The table below lists the lattice parameter c and density of states near the Fermi level of 8 crystals of space group P-3m1 that contain silicon, all calculated with PBEsol in CP2K.

```
crystal	c (Å)	DOS within 0.2 eV of the Fermi level (states/eV per atom)
FeCo2Si6	9.265	0.5
Co2RuSi6	9.673	0.4
Co2IrSi6	9.541	0.3
BaSrSi4	10.110	0.3
BaCaSi4	9.853	0.3
Co2PdSi6	9.888	0.2
Co2PtSi6	9.802	0.2
Co2NiSi6	9.223	0.2
```

In this set, BaSrSi4 has the largest lattice parameter c, 10.110 Å, and Co2NiSi6 the smallest, 9.223 Å. For these crystals, knowing the density of states near the Fermi level doesn't tell you much about the lattice parameter c.